Crystals that contain oxygen, calculated volume per atom and density

This table holds calculated volume per atom and density for 13 crystals that contain oxygen. The method was PBE, and the program was SIESTA. The mean atomic mass was not computed in these runs. It is set by the composition.

```
crystal  structure  volume per atom (Å³)  density (g/cm³)  mean atomic mass (u)
VO2           I4/m                  12.5              3.7                  27.6
MgO      rock salt                   9.8              3.4                  20.2
CuO         P4/nmm                  12.8              5.2                  39.8
PbO         P4/nmm                  22.2              8.3                 111.6
Cu2O         Pn-3m                  11.2              7.1                  47.7
BiClO       P4/nmm                  19.3              7.5                  86.8
MnO2          C2/m                  11.6              4.2                  29.0
VO2         P2_1/c                   9.4              4.9                  27.6
SiO2        P6_222                  14.1              2.4                  20.0
SiO2           R32                  16.3              2.0                  20.0
SiO2        P6_322                  15.5              2.1                  20.0
FeO      rock salt                  10.0              5.9                  35.9
CuO       P4_2/mmc                  11.3              5.9                  39.8
```

The volume per atom spans from 9.4 Å³ for VO2 (P2_1/c) to 22.2 Å³ for PbO. Sorting by volume per atom does not sort the mean atomic mass in any clear way.